**Computed maximum shift of a host atom and outward shift of the neighbours, zinc vacancies in crystals that contain oxygen**

The table lists the maximum shift of a host atom and outward shift of the neighbours of 11 zinc vacancies in crystals that contain oxygen, calculated with LDA in VASP.

```
crystal     crystal structure                                      defect  max. shift of a host atom (Å)  mean outward shift of neighbours (Å)
Mg3ZnO4                  R-3m                Zn vacancy, cell of 31 atoms                            0.1                                  0.08
Mg2ZnO3                 P-3m1                Zn vacancy, cell of 47 atoms                            0.1                                  0.09
Zn2Al3GaO8                 Cm  Zn vacancy (site 2 of 2), cell of 27 atoms                            0.1                                  0.09
MgZnSn2O6                  R3                Zn vacancy, cell of 39 atoms                            0.2                                  0.12
MgZn2O3                    Cm  Zn vacancy (site 2 of 4), cell of 23 atoms                            0.2                                  0.14
Mg3Zn5O8                 Amm2  Zn vacancy (site 1 of 3), cell of 31 atoms                            0.2                                  0.17
MgZnO2                  P-4m2                Zn vacancy, cell of 31 atoms                            0.2                                  0.24
ZnO                  wurtzite                Zn vacancy, cell of 35 atoms                            0.3                                  0.20
Mg3Zn2CdO6               P3m1  Zn vacancy (site 1 of 2), cell of 35 atoms                            0.3                                  0.32
Mg2ZnCdO4                P3m1                Zn vacancy, cell of 31 atoms                            0.4                                  0.23
MgZn4CdO6                  R3  Zn vacancy (site 1 of 2), cell of 23 atoms                            0.4                                  0.34
```

The outward shift of the neighbours ranges from 0.08 Å for the Zn vacancy in Mg3ZnO4 to 0.34 Å for the Zn vacancy in MgZn4CdO6. Crystals with larger outward shifts of the neighbours mostly have larger maximum shifts of a host atom as well. The trend does not always hold. The Zn vacancy in MgZnO2 has a larger outward shift of the neighbours than the Zn vacancy in ZnO (0.24 Å against 0.20 Å), yet its maximum shift of a host atom is smaller: 0.2 Å compared with 0.3 Å. The mean outward shift of the neighbours is 0.30 Å among the 3 crystals that contain cadmium and 0.14 Å among the others.